The calculations cover 7 crystals that contain oxygen. They were run with PBEsol+U in SIESTA. The table collects the resulting effective hole mass and band gap. Structure relaxation was done separately, with r2SCAN.

| crystal | structure | hole mass (mₑ) | band gap (eV) |
|---|---|---|---|
| TiO2 | C2/m | 3.5 | 3.1 |
| CuAgSb2O4 | Pmn2_1 | 3.0 | 0.4 |
| ZrTi3O8 | P2 | 2.1 | 3.1 |
| VGa3O7 | R3m | 2.0 | 3.5 |
| TiSi2Ge4SnO16 | Pmm2 | 1.4 | 2.0 |
| La2ScFeO6 | R-3 | 1.1 | 2.2 |
| SrTi3Pb2O9 | Amm2 | 0.7 | 2.4 |

Compare the effective hole mass with the band gap. No clear pattern connects the two in this table. The range of the effective hole mass runs from 0.7 mₑ for SrTi3Pb2O9 to 3.5 mₑ for TiO2.